## A table of zinc vacancies in crystals that contain oxygen with their maximum shift of a host atom and defect formation energy

Using the unnamed code with PBEsol, the maximum shift of a host atom and defect formation energy were calculated for each of 12 zinc vacancies in crystals that contain oxygen, and the table records the results.

| crystal | crystal structure | defect | max. shift of a host atom (Å) | defect formation energy (eV) |
|---|---|---|---|---|
| MgZnSn2O6 | R3 | Zn vacancy, cell of 39 atoms | 0.2 | 6.4 |
| Mg2Zn3CdO6 | R3 | Zn vacancy, cell of 23 atoms | 0.8 | 5.6 |
| MgZn4Cd3O8 | Cm | Zn vacancy (site 1 of 3), cell of 31 atoms | 0.3 | 5.7 |
| MgZn3O4 | Cm | Zn vacancy (site 3 of 3), −2.4% biaxial strain in the (11-20) plane, cell of 31 atoms | 0.1 | 5.6 |
| MgZn7O8 | Amm2 | Zn vacancy (site 2 of 4), cell of 31 atoms | 0.2 | 5.5 |
| Zn4SiSnO8 | I-4 | Zn vacancy, cell of 27 atoms | 0.2 | 6.2 |
| MgZnO2 | P3m1 | Zn vacancy (site 3 of 3), cell of 47 atoms | 0.1 | 4.8 |
| ZnGeO3 | R-3 | Zn vacancy, cell of 39 atoms | 0.2 | 6.0 |
| Mg3Zn2O5 | I4/mmm | Zn vacancy, cell of 49 atoms | 0.2 | 4.2 |
| ZnO | P4_2/mnm | Zn vacancy, +3% biaxial strain in the (001) plane, cell of 31 atoms | 0.4 | 2.4 |
| Ti2ZnCdO6 | R3 | Zn vacancy, cell of 39 atoms | 0.2 | 5.7 |
| Mg2ZnO3 | P-3m1 | Zn vacancy, cell of 23 atoms | 0.1 | 5.5 |

We found no clear connection between defect formation energy and maximum shift of a host atom among these crystals. A useful comparison was that of the Zn vacancy in Mg2Zn3CdO6 with the Zn vacancy in MgZn4Cd3O8. Their defect formation energies of 5.6 eV and 5.7 eV were almost equal, while their maximum shifts of a host atom of 0.8 Å and 0.3 Å were not.

The defects carried no charge. Their energies assumed that atoms were exchanged with the pure elements.